Overview of density, maximum zone-centre phonon frequency without LO shift and Debye temperature in crystals that contain vanadium

The values below are density, maximum zone-centre phonon frequency without LO shift and Debye temperature of 10 crystals that contain vanadium, computed with PET-OMat-S as implemented in UPET.

| crystal | density (g/cm³) | max. phonon at Γ, no LO shift (cm⁻¹) | elastic Debye temperature (K) |
|---|---|---|---|
| Ti2VCN2 (I4/mmm) | 5.45 | 660 | 877 |
| Li2VCo3O8 (R3m) | 4.62 | 753 | 600 |
| VMo3 (Fm-3m) | 9.28 | 260 | 425 |
| Ti2VPt (Heusler) | 9.35 | 240 | 317 |
| VWC2 (Pmm2) | 10.85 | 643 | 660 |
| VPdSi2 (Pmc2_1) | 6.14 | 407 | 438 |
| Nb4V2C3N3 (P3m1) | 7.25 | 654 | 597 |
| Ti2V2Si3Ge (Pm) | 5.12 | 463 | 536 |
| VPd2PtSi4 (Pm) | 8.02 | 387 | 363 |
| Ta4V6SiSn (P-3m1) | 10.50 | 407 | 346 |

Of all entries, Ti2VCN2 has the highest Debye temperature, 877 K, and Ti2VPt the lowest, 317 K. As a tendency, the Debye temperature grows with the maximum zone-centre phonon frequency without LO shift across these crystals. The tendency does not hold for Ta4V6SiSn and VMo3. With 407 cm⁻¹ against 260 cm⁻¹, Ta4V6SiSn leads in maximum zone-centre phonon frequency without LO shift, while its Debye temperature of 346 K is lower than the 425 K of VMo3. Almost the same maximum zone-centre phonon frequency without LO shift (660 cm⁻¹ for Ti2VCN2, 654 cm⁻¹ for Nb4V2C3N3) goes with a clearly different Debye temperature (877 K against 597 K).